# Computed maximum atomic spin moment and density of states near the Fermi level across a set of point defects in crystals that contain chromium

For each of 9 point defects in crystals that contain chromium, the following table gives the maximum atomic spin moment and density of states near the Fermi level as calculated with PBEsol in VASP.

| crystal | crystal structure | defect | max. spin moment of an atom (μB) | DOS within 0.4 eV of the Fermi level (states/eV per atom) |
|---|---|---|---|---|
| VCrSiC | R3m | 25% Ta | 0.0 | 0.89 |
| CrPt | P4/mmm | Cr-on-Pt antisite, cell of 32 atoms | 0.9 | 1.13 |
| TiCrCN | R3m | 14.3% W, +2% biaxial strain in the (0001) plane | 1.9 | 0.57 |
| NbCrO4 | I-4m2 | 25% N | 2.0 | 0.43 |
| ThCr2Si2 | I4/mmm | Zr-doped, cell of 25 atoms | 2.1 | 0.81 |
| Hf2CrCN2 | P3m1 | C-on-N antisite (next to 6 Hf), cell of 24 atoms | 2.2 | 0.26 |
| TiCrN2 | P4/mmm | 25% Mo | 2.3 | 0.51 |
| MnCrO4 | Cmmm | Cl-doped, cell of 24 atoms | 2.4 | 0.36 |
| Cr4FeCuS8 | F-43m | 6.25% P | 2.8 | 0.56 |

Across the table, the maximum atomic spin moment ranges from 0.0 μB for VCrSiC with 25% Ta to 2.8 μB for Cr4FeCuS8 with 6.25% P. There is a general tendency for the maximum atomic spin moment to be smaller where the density of states near the Fermi level is higher. This does not hold for Cr4FeCuS8 with 6.25% P compared with the C-on-N antisite in Hf2CrCN2. With a higher density of states near the Fermi level, 0.56 states/eV per atom versus 0.26 states/eV per atom, Cr4FeCuS8 with 6.25% P nonetheless has a larger maximum atomic spin moment, 2.8 μB versus 2.2 μB.